We report the Fermi velocity, degree of spin polarisation near the Fermi level and net spin moment per atom of 8 crystals with the Heusler structure that contain cobalt. Every value results from a calculation with PBEsol in FLEUR MaX-R8.1. A preceding relaxation with r2SCAN provides the crystal structures used here.

| crystal | mean Fermi velocity (×10⁵ m/s) | degree of spin polarisation (%) | net moment per atom (μB) |
|---|---|---|---|
| CoCu2Sn | 3.6 | 47 | 0.23 |
| Co2ReGe | 1.4 | 49 | 0.74 |
| CrCo2Ge | 1.9 | 99 | 1.00 |
| ZnFeCo2 | 2.6 | 48 | 1.21 |
| AlFeCo2 | 6.1 | 59 | 1.24 |
| MnCo2Ge | 4.9 | 97 | 1.25 |
| GaFeCo2 | 5.9 | 52 | 1.25 |
| InFeCo2 | 5.0 | 9 | 1.28 |

A higher Fermi velocity mostly goes with a larger net spin moment per atom in this set. Compared with CrCo2Ge, CoCu2Sn has a higher Fermi velocity (3.6 ×10⁵ m/s against 1.9 ×10⁵ m/s), yet a smaller net spin moment per atom (0.23 μB against 1.00 μB), contrary to the trend. The highest Fermi velocity belongs to AlFeCo2 (6.1 ×10⁵ m/s) and the lowest Fermi velocity to Co2ReGe (1.4 ×10⁵ m/s). We split the table into the 4 crystals that contain iron and the others. Their mean Fermi velocity is 4.9 ×10⁵ m/s and 3.0 ×10⁵ m/s, respectively. In the series AlFeCo2 6.1 ×10⁵ m/s, GaFeCo2 5.9 ×10⁵ m/s, InFeCo2 5.0 ×10⁵ m/s, one element moves down its group of the periodic table, and the Fermi velocity decreases with every step.